We calculated the layer spacing and mean nearest-neighbour distance of 12 sheets that contain arsenic with PBE+D3(BJ), using VASP, and collected the results in the table.

| crystal | form | layer spacing (Å) | mean nearest-neighbour distance (Å) |
|---|---|---|---|
| As2O3 | 3 layers | 4.4699 | 1.81 |
| Hg3AsSe4I | 2 layers | 5.0278 | 2.58 |
| SbAsP2 | 2 layers | 5.5013 | 2.43 |
| PtAsBr | 3 layers | 5.9510 | 2.55 |
| VAsBr | 2 layers | 6.1525 | 2.51 |
| PdAs2 | 2 layers | 6.2766 | 2.71 |
| MgZnAsCl | 2 layers | 6.7138 | 2.46 |
| ZrAsBr | turned 180°, As over Br | 6.7215 | 2.69 |
| Cd2AsBr | turned 180°, Cd over Br | 7.1256 | 2.65 |
| AuBiAsCl | 3 layers | 7.8012 | 2.76 |
| ScAsTeSe2 | 3 layers | 9.3744 | 2.72 |
| BiAsTeSe2 | 2 layers | 9.4820 | 2.80 |

The largest layer spacing in the table belongs to BiAsTeSe2 (9.4820 Å), the smallest to As2O3 (4.4699 Å). As a rule, the larger the layer spacing, the larger the mean nearest-neighbour distance, though not without exceptions. Not every pair follows this. For MgZnAsCl and Hg3AsSe4I the layer spacing is 6.7138 Å and 5.0278 Å, and the mean nearest-neighbour distance is 2.46 Å and 2.58 Å, so MgZnAsCl has the larger layer spacing but the smaller mean nearest-neighbour distance. The 3 crystals that contain selenium have a mean layer spacing of 7.9614 Å, the others one of 6.3015 Å.